For 18 crystals that contain hafnium, band gap and effective electron mass were calculated with LDA, using VASP. The table gives the results. Geometries were taken from r2SCAN relaxations done before these calculations. Unlike the other columns, the mean atomic mass needs no calculation. The formula fixes it.

\begin{tabular}{lrrrr}
\hline
crystal & structure & band gap (eV) & mean atomic mass (u) & electron mass (mₑ) \\
\hline
HfSiO4 & P6\_3mc & 4.7 & 45.1 & 0.646 \\
ZrHf3O8 & I-42m & 4.3 & 62.9 & 0.805 \\
HfGeO4 & I4\_1/amd & 4.2 & 52.5 & 0.452 \\
Sr2HfSnO6 & I4/m & 4.1 & 56.8 & 0.374 \\
ZrHf3O8 & P1 & 3.7 & 62.9 & 1.385 \\
Zr3HfO8 & P1 & 3.6 & 48.3 & 1.452 \\
Y4Hf3SnO14 & R-3m & 3.5 & 56.1 & 0.638 \\
BaSrHfSnO6 & P2/m & 3.4 & 61.8 & 0.356 \\
HfSi2SnO8 & Imm2 & 2.9 & 40.1 & 0.348 \\
Y4HfTi2SnO14 & C2/m & 2.9 & 44.2 & 1.544 \\
Hf3Si3N8 & R3 & 2.6 & 52.3 & 0.898 \\
Sr2HfPbO6 & I4/m & 2.4 & 65.7 & 0.400 \\
Hf2SiGeO8 & Imm2 & 2.4 & 48.8 & 0.434 \\
HfZnGa2N4 & I-42m & 2.2 & 54.9 & 0.369 \\
HfAl2PbO6 & P4/mmm & 2.1 & 53.6 & 0.494 \\
Hf2InCuO6 & R3 & 1.1 & 63.1 & 0.466 \\
HfTiSi2S8 & I-4m2 & 0.8 & 44.9 & 1.645 \\
HfNiGe & half-Heusler & 0.6 & 103.3 & 0.604 \\
\hline
\end{tabular}

In this table, effective electron mass and mean atomic mass show no clear relation. HfTiSi2S8 has the largest effective electron mass in the table, 1.645 mₑ. HfSi2SnO8 has the smallest, 0.348 mₑ.